Results for films with (100) faces that contain copper: density of states near the Fermi level and work function

For 6 films with (100) faces that contain copper, I calculated the density of states near the Fermi level and work function with r2SCAN+SOC, using the unnamed plane-wave code. The values are collected below. The crystal structures had been relaxed with PBEsol before these calculations.

| crystal | crystal structure | film | DOS within 0.2 eV of the Fermi level (states/eV per atom) | work function (eV) |
|---|---|---|---|---|
| TlCu2Se2(100) | I4/mmm | 5.7 Å | 0.5 | 5.319 |
| CuAg2Sn(100) | P2_1/m | 14.6 Å | 0.3 | 4.383 |
| ThCuAgGe2(100) | – | 8 Å, Ag at the surface | 0.5 | 4.377 |
| ThCu2Ge2(100) | – | 8 Å, Cu at the surface | 0.5 | 4.114 |
| ZrTaCu(100) | I4mm | 5.8 Å | 1.0 | 4.103 |
| ZrHfCu(100) | I4mm | 7.9 Å | 0.9 | 3.658 |

The density of states near the Fermi level and the work function broadly move in opposite directions. Crystals with a higher density of states near the Fermi level mostly have a smaller work function. Compare TlCu2Se2(100) with CuAg2Sn(100). The density of states near the Fermi level is 0.5 states/eV per atom for TlCu2Se2(100) and 0.3 states/eV per atom for CuAg2Sn(100), so it is higher for TlCu2Se2(100), yet the work function of TlCu2Se2(100), 5.319 eV, is larger than the 4.383 eV of CuAg2Sn(100). ZrHfCu(100) shows the smallest work function (3.658 eV), and TlCu2Se2(100) the largest (5.319 eV).